For 12 crystals with the cubic perovskite structure that contain oxygen, band gaps were calculated with revPBE in GPAW 26.7.0 and are tabulated below. Structures were relaxed beforehand with PBEsol. Unlike the other columns, the mean atomic mass follows from the formula alone.

```
crystal  mean atomic mass (u)  band gap (eV)
AlCoO3                     27          0.000
GaCoO3                     35          0.000
SrTiO3                     37          1.947
InCoO3                     44          0.000
SrNbO3                     46          0.000
BaTiO3                     47          1.720
SrRuO3                     47          0.000
SrSnO3                     51          1.510
ScBiO3                     60          0.860
SrHfO3                     63          3.866
PbZrO3                     69          2.469
HfPbO3                     87          2.493
```

Where the mean atomic mass is higher, the band gap is usually larger too. An exception: SrRuO3 has the higher mean atomic mass (47 u against 37 u for SrTiO3) but a smaller band gap (0.000 eV against 1.947 eV).

ScBiO3 is another exception: its mean atomic mass is higher than that of BaTiO3 (60 u against 47 u), yet its band gap is smaller (0.860 eV against 1.720 eV). Crystals that contain cobalt (3 in all) average 0.000 eV in band gap, against 1.652 eV for the remaining ones.

As is usual for revPBE, the band gaps here are likely smaller than measured values.